### Density and volume per atom across crystals that contain antimony

We run PBE calculations in VASP 6.6.1 on 10 crystals that contain antimony and collect their density and volume per atom in the table below. One column is not a calculated result: the mean atomic mass, which we read off the formula.

| crystal | structure | density (g/cm³) | volume per atom (Å³) | mean atomic mass (u) |
|---|---|---|---|---|
| In3Sb | Fm-3m | 6.9 | 28.2 | 116.55 |
| ZnSb2S6 | Fm-3m | 4.8 | 19.3 | 55.70 |
| BeSb | P4mm | 5.8 | 18.8 | 65.39 |
| GeSb2 | P6/mmm | 6.8 | 25.8 | 105.38 |
| SbSe2 | F-43m | 5.8 | 26.8 | 93.23 |
| ScInSbP3 | P4/mmm | 4.3 | 23.9 | 62.41 |
| InSb | P1 | 6.8 | 28.7 | 118.29 |
| Zr3Sb2 | Pm-3m | 5.8 | 29.5 | 103.44 |
| Li4PtSb | P4/mmm | 5.8 | 16.4 | 57.43 |
| HfAu4Sb | F-43m | 14.9 | 20.2 | 181.36 |

The table shows a clear tendency. Crystals whose mean atomic mass is higher mostly have a density that is higher too. One exception shows up with ScInSbP3 and ZnSb2S6: ScInSbP3 has the higher mean atomic mass (62.41 u against 55.70 u), and still its density is lower, 4.3 g/cm³ against 4.8 g/cm³. The volume per atom settles it: 23.9 Å³ for ScInSbP3 and 19.3 Å³ for ZnSb2S6. Density divides the mean atomic mass by that volume, so even with heavier atoms, ScInSbP3 ends up the less dense of the two. HfAu4Sb has the highest density in the table, 14.9 g/cm³, and ScInSbP3 has the lowest, 4.3 g/cm³.